Below are 11 point defects in crystals that contain nitrogen with their change in volume per atom and distance to the site's neighbours. All values were calculated with MACE-MPA-0+D3(BJ) using MACE 0.3.16.

| crystal | crystal structure | defect | change in volume (%) | mean distance to neighbours (Å) |
|---|---|---|---|---|
| Y2Sc3In2N7 | Imm2 | Zr-doped, cell of 28 atoms | -0.420 | 2.271 |
| AlN | wurtzite | 4.17% C | 0.425 | 1.901 |
| ScAl2InN4 | I-4 | Sn-doped, −1% biaxial strain in the (001) plane, cell of 32 atoms | 0.004 | 2.108 |
| YSc4N5 | C2/m | Mg-doped, cell of 30 atoms | 0.155 | 2.323 |
| AlGa3In2N6 | Cm | Sn-doped, cell of 24 atoms | 0.028 | 2.080 |
| Si3Ge3N8 | Cc | V-doped, cell of 28 atoms | 0.248 | 1.840 |
| Si3N4 | P6_3/m | Ge-doped, cell of 28 atoms | 3.569 | 2.246 |
| ScAlN2 | C2/m | C-doped, cell of 32 atoms | 0.732 | 2.153 |
| MgSiN2 | Pna2_1 | 6.25% O | 0.650 | 1.845 |
| GaInN2 | R3m | Sn-doped, cell of 28 atoms | 2.034 | 2.120 |
| Sc2Al3In2N7 | R3m | 16.7% Si | -2.122 | 1.980 |

Of all the entries, Ge-doped Si3N4 has the largest change in volume per atom, at 3.569 %. The smallest change in volume per atom, -2.122 %, is found for Sc2Al3In2N7 with 16.7% Si. The distance to the site's neighbours does not follow the change in volume per atom in any clear way here. Averaged over the 5 crystals that contain scandium, the change in volume per atom is -0.330 %. The remaining crystals average 1.159 %.